**Maximum zone-centre phonon frequency without LO shift, mean nearest-neighbour distance and minimum optical phonon frequency in a set of crystals of space group P-3m1**

The table below gives the maximum zone-centre phonon frequency without LO shift, mean nearest-neighbour distance and minimum optical phonon frequency of 11 crystals of space group P-3m1, calculated with MACE-MPA-0 in MACE 0.3.16.

```
crystal     max. phonon at Γ, no LO shift (cm⁻¹)  mean nearest-neighbour distance (Å)  min. optical phonon at Γ (cm⁻¹)
Ti2AlGa3O9                                903.35                                1.938                           -260.1
Li2AlRhO4                                 870.57                                1.844                           -190.5
MgCu2SiS4                                 449.57                                2.214                             11.3
Na2AgI3                                   184.01                                3.176                             31.2
NiCu2Ag                                   243.94                                2.552                             56.5
Co2PdSi6                                  368.88                                2.312                             66.8
TaNb2P3                                   342.64                                2.463                             70.3
Ba3ZrRu2O9                                707.31                                2.204                             94.2
Ho2SO2                                    437.89                                2.388                             95.5
TiCrAlC                                   629.21                                2.192                             97.2
Zr2CN4                                   2037.84                                1.735                            117.1
```

- As a rule, though not without exceptions, the crystals with a higher maximum zone-centre phonon frequency without LO shift are those with a smaller mean nearest-neighbour distance.
- One departure from the trend involves Ti2AlGa3O9 and Li2AlRhO4. The maximum zone-centre phonon frequency without LO shift is 903.35 cm⁻¹ for Ti2AlGa3O9 and 870.57 cm⁻¹ for Li2AlRhO4, whereas the mean nearest-neighbour distance is 1.938 Å and 1.844 Å respectively, so the mean nearest-neighbour distance of Ti2AlGa3O9 is larger despite its higher maximum zone-centre phonon frequency without LO shift.
- In terms of mean nearest-neighbour distance, Na2AgI3 (3.176 Å) and Zr2CN4 (1.735 Å) mark the two ends of the range.

By convention, imaginary phonon frequencies are reported here as negative numbers. Their presence indicates that the structure is unstable in the form considered.